A table of mean nearest-neighbour distance, surface energy, maximum atomic spin moment and work function for films that contain platinum

Here we look at 11 films that contain platinum. Their mean nearest-neighbour distance, surface energy, maximum atomic spin moment and work function were calculated with PBEsol, using the unnamed plane-wave code, and are given in the table.

<table>
<tr><th>crystal</th><th>crystal structure</th><th>film</th><th>mean nearest-neighbour distance (Å)</th><th>surface energy (J/m²)</th><th>max. spin moment of an atom (μB)</th><th>work function (eV)</th></tr>
<tr><td>NiPt3(001)</td><td>C2/c</td><td>8.9 Å</td><td>2.634</td><td>1.869</td><td>0.9</td><td>5.7</td></tr>
<tr><td>FeNi2Pt2(10-11)</td><td>R-3m</td><td>4.6 Å</td><td>2.381</td><td>2.267</td><td>2.8</td><td>5.5</td></tr>
<tr><td>CoCuPt2(110)</td><td>Pmmm</td><td>4.3 Å</td><td>2.533</td><td>1.962</td><td>2.1</td><td>5.4</td></tr>
<tr><td>MnPt3(111)</td><td>Cu3Au type</td><td>15.6 Å</td><td>2.716</td><td>2.011</td><td>3.9</td><td>5.3</td></tr>
<tr><td>CoPt2Rh(010)</td><td>C2/m</td><td>4.0 Å</td><td>2.517</td><td>2.451</td><td>2.1</td><td>5.0</td></tr>
<tr><td>Ni4PdPt2(11-20)</td><td>R3m</td><td>5.3 Å</td><td>2.426</td><td>2.287</td><td>1.0</td><td>5.0</td></tr>
<tr><td>Co2Ni2Pt(11-20)</td><td>R3m</td><td>3.9 Å</td><td>2.347</td><td>2.486</td><td>2.0</td><td>4.8</td></tr>
<tr><td>Fe5Ni4Pt(110)</td><td>P4/mmm</td><td>3.6 Å</td><td>2.402</td><td>2.592</td><td>2.9</td><td>4.8</td></tr>
<tr><td>NiCu2Pt(010)</td><td>C2/m</td><td>3.9 Å</td><td>2.454</td><td>2.302</td><td>0.7</td><td>4.8</td></tr>
<tr><td>Ni2Pt(001)</td><td>Immm</td><td>7.7 Å</td><td>2.483</td><td>2.359</td><td>0.8</td><td>4.7</td></tr>
<tr><td>MnFeNiPt(11-20)</td><td>R3m</td><td>4.0 Å</td><td>2.443</td><td>2.318</td><td>3.8</td><td>4.6</td></tr>
</table>

In general, the work function goes down as the surface energy goes up, although not in every case. One case that goes against this is Co2Ni2Pt(11-20) compared with MnFeNiPt(11-20). With a surface energy of 2.486 J/m² against 2.318 J/m², Co2Ni2Pt(11-20) has the higher surface energy, but its work function of 4.8 eV is larger than the 4.6 eV of MnFeNiPt(11-20). NiPt3(001) comes out with the largest work function in the table, 5.7 eV, while MnFeNiPt(11-20) has the smallest, 4.6 eV.